For 18 films with (11-20) faces, the table gives the electron affinity and minimum direct gap as calculated with PBEsol in VASP.

| crystal | crystal structure | film | electron affinity (eV) | minimum direct gap (eV) |
|---|---|---|---|---|
| InN(11-20) | wurtzite | 7.1 Å | 4.89 | 0.67 |
| Ga4InAs5(11-20) | R3m | 6.1 Å | 4.79 | 0.53 |
| B2SbAs(11-20) | R3m | 7.1 Å | 4.73 | 0.73 |
| ZnAlSbTe(11-20) | R3m | 6.5 Å | 4.60 | 0.62 |
| GeTe(11-20) | R3m | 4.2 Å | 4.09 | 0.60 |
| MgAlInO4(11-20) | R3m | 6.6 Å | 4.00 | 2.00 |
| Zn2Cd2Te3Se(11-20) | – | 9 Å, Se at the surface | 3.95 | 1.44 |
| AlInAsP(11-20) | P3m1 | 8.1 Å | 3.91 | 1.64 |
| LiInS2(11-20) | R3m | 7.5 Å | 3.90 | 2.53 |
| MgZnCd2S4(11-20) | P3m1 | 6.0 Å | 3.73 | 2.36 |
| ScGa2InN4(11-20) | P3m1 | 8.4 Å | 3.62 | 1.35 |
| Li2TaNbO6(11-20) | R-3 | 5.2 Å | 3.58 | 3.35 |
| Mg3Zn5Ge2O10(11-20) | – | 8 Å, Ge at the surface | 3.55 | 2.28 |
| ZnS(11-20) | P6_3mc | 5.7 Å | 3.45 | 2.70 |
| NaBiS2(11-20) | – | 8 Å, Bi at the surface | 3.01 | 1.94 |
| YAlO3(11-20) | P3m1 | 5.0 Å | 2.64 | 3.53 |
| BaSrPI(11-20) | R3m | 6.9 Å | 2.35 | 0.79 |
| CaLiAlF6(11-20) | P312 | 7.5 Å | 2.22 | 6.26 |

The minimum direct gap ranges from 0.53 eV for Ga4InAs5(11-20) to 6.26 eV for CaLiAlF6(11-20). The table shows a tendency for minimum direct gap to fall where electron affinity rises.

The tendency does not hold for LiInS2(11-20) and BaSrPI(11-20). With 3.90 eV against 2.35 eV, LiInS2(11-20) has the larger electron affinity, yet its minimum direct gap (2.53 eV) is larger than that of BaSrPI(11-20) (0.79 eV). The tendency also fails for MgAlInO4(11-20) and ScGa2InN4(11-20). MgAlInO4(11-20) reaches a larger electron affinity than ScGa2InN4(11-20), 4.00 eV against 3.62 eV, and still ends up with a larger minimum direct gap: 2.00 eV compared with 1.35 eV.